**The mean nearest-neighbour distance and minimum direct gap of crystals of two elements**

We calculate the mean nearest-neighbour distance and minimum direct gap of 8 crystals of two elements with RPBE+D3, using GPAW, and collect the values in the table below. We take the mean atomic mass directly from the formula rather than from the calculations.

```
crystal  structure  mean atomic mass (u)  mean nearest-neighbour distance (Å)  minimum direct gap (eV)
Li3N      P6_3/mmc                     9                                2.039                      2.2
Li3Bi     P6_3/mmc                    57                                2.736                      1.1
Li3P      P6_3/mmc                    13                                2.439                      2.2
GaSe           R3m                    74                                2.476                      0.8
CdTe      wurtzite                   120                                2.840                      0.9
SnSe2       P6_3mc                    92                                2.745                      0.8
Li3As     P6_3/mmc                    24                                2.513                      2.0
Li3Sb     P6_3/mmc                    36                                2.673                      2.0
```

On the whole, the mean atomic mass falls as the minimum direct gap rises, with some exceptions. CdTe and GaSe go against this tendency: CdTe has the larger minimum direct gap (0.9 eV against 0.8 eV), yet its mean atomic mass is higher (120 u against 74 u).